# A table of distance to the site's neighbours, gap between filled and empty levels and change in volume per atom for point defects in crystals that contain aluminium

Collected here are 10 point defects in crystals that contain aluminium together with their distance to the site's neighbours, gap between filled and empty levels and change in volume per atom, as calculated in VASP with HSE06.

| crystal | crystal structure | defect | mean distance to neighbours (Å) | gap between filled and empty levels (eV) | change in volume (%) |
|---|---|---|---|---|---|
| AlAgS2 | P3m1 | 12.5% Te | 2.6317 | 2.0 | 6.02 |
| AlAs | zinc blende | Sn-doped, cell of 54 atoms | 2.6109 | 0.0 | 0.72 |
| AlP | zinc blende | Sb-doped, cell of 54 atoms | 2.5642 | 2.1 | 1.38 |
| Sr2TaAlO6 | Fm-3m | 16.7% S | 2.5438 | 5.1 | 29.52 |
| AlCdAsSe | R3m | Ga-doped, cell of 28 atoms | 2.4854 | 1.8 | 0.11 |
| AlInAs2 | P3m1 | Si-doped, cell of 36 atoms | 2.4734 | 0.0 | 0.10 |
| MgAl2O4 | Cmcm | 6.25% S | 2.2162 | 5.5 | 7.68 |
| Ti4AlN3 | P6_3/mmc | 4.17% C | 2.1235 | 0.0 | 0.17 |
| AlCuO2 | P6_3/mmc | Pd-doped, cell of 32 atoms | 1.9888 | 1.0 | 0.60 |
| AlAgO2 | P6_3/mmc | Ga-doped, cell of 32 atoms | 1.9786 | 2.8 | 1.17 |

The change in volume per atom and the gap between filled and empty levels largely go together: a larger change in volume per atom usually comes with a larger gap between filled and empty levels. Not every pair fits, however. Compared with Ga-doped AlCdAsSe, Sn-doped AlAs has the larger change in volume per atom, 0.72 % against 0.11 %, and still its gap between filled and empty levels of 0.0 eV is smaller than the 1.8 eV of Ga-doped AlCdAsSe. Averaged over the 4 crystals that contain oxygen, the gap between filled and empty levels comes to 3.6 eV. For the remaining crystals the mean is 1.0 eV.